Calculated band gaps for crystals of space group Imm2

The table lists the band gaps of 6 crystals of space group Imm2, calculated with LAK in VASP. A prior LDA relaxation fixes the structures used here. The calculations do not produce the mean atomic mass. The formula determines it.

```
crystal	band gap (eV)	mean atomic mass (u)
SrCaZr2O6	4.526	41
HfTiV2O8	0.000	38
Na2Bi2Se3S	1.002	92
Li2Bi2Se3S	0.864	88
Ag2Bi2Se3S	0.266	113
MgAg2Pt2Pb	0.000	140
```

The band gap gives no useful indication of the mean atomic mass here.